**Elastic constant C12 and c-axis product of resistivity and mean free path of crystals of two elements**

The table lists elastic constant C12 and c-axis product of resistivity and mean free path for 8 crystals of two elements. All values were calculated with PBEsol in VASP.

\begin{tabular}{lrrr}
\hline
crystal & structure & C12 (GPa) & c-axis product of resistivity and mean free path (×10⁻¹⁶ Ω m²) \\
\hline
Hf2Cu & I4/mmm & 76.8 & 23.03 \\
ZrPb3 & I4/mmm & 96.5 & 13.38 \\
Co3Cu & P4/mmm & 104.9 & 7.96 \\
V2C & CdI2 type & 139.5 & 21.56 \\
Pd3Si2 & P-3m1 & 143.1 & 8.55 \\
Nb2Mo & P-3m1 & 163.6 & 5.70 \\
RhRu & P-3m1 & 195.0 & 6.49 \\
PtRu2 & CdI2 type & 215.4 & 8.13 \\
\hline
\end{tabular}

The elastic constant C12 ranges from 76.8 GPa for Hf2Cu to 215.4 GPa for PtRu2. A higher elastic constant C12 mostly goes with a smaller c-axis product of resistivity and mean free path here. Compare Pd3Si2 (elastic constant C12 143.1 GPa, c-axis product of resistivity and mean free path 8.55 ×10⁻¹⁶ Ω m²) with Co3Cu (elastic constant C12 104.9 GPa, c-axis product of resistivity and mean free path 7.96 ×10⁻¹⁶ Ω m²). Pd3Si2 has the higher elastic constant C12, yet the larger c-axis product of resistivity and mean free path.